For 14 crystals with the hcp structure, the longitudinal speed of sound and elastic constant C12 were calculated with PBEsol, using VASP 6.6.1, and are given below.

| crystal | longitudinal speed of sound (km/s) | C12 (GPa) |
|---|---|---|
| Ni | 6.1 | 167 |
| Fe | 7.9 | 197 |
| Zr | 4.6 | 70 |
| Tl | 1.9 | 34 |
| In | 2.6 | 41 |
| Rb | 1.5 | 3 |
| Au | 3.3 | 167 |
| Ir | 5.2 | 231 |
| Ti | 6.1 | 92 |
| Lu | 3.1 | 30 |
| Sr | 2.7 | 11 |
| Sc | 5.7 | 39 |
| K | 2.4 | 4 |
| Zn | 4.1 | 63 |

Of the crystals in the table, Fe had the highest longitudinal speed of sound, at 7.9 km/s, and Rb the lowest, at 1.5 km/s. The elastic constant C12 tended to follow the longitudinal speed of sound. Crystals whose longitudinal speed of sound was higher generally showed a higher elastic constant C12. One counterexample was Sc, whose longitudinal speed of sound of 5.7 km/s was higher than that of Au, at 3.3 km/s. Its elastic constant C12, 39 GPa, was nevertheless lower than the 167 GPa found for Au.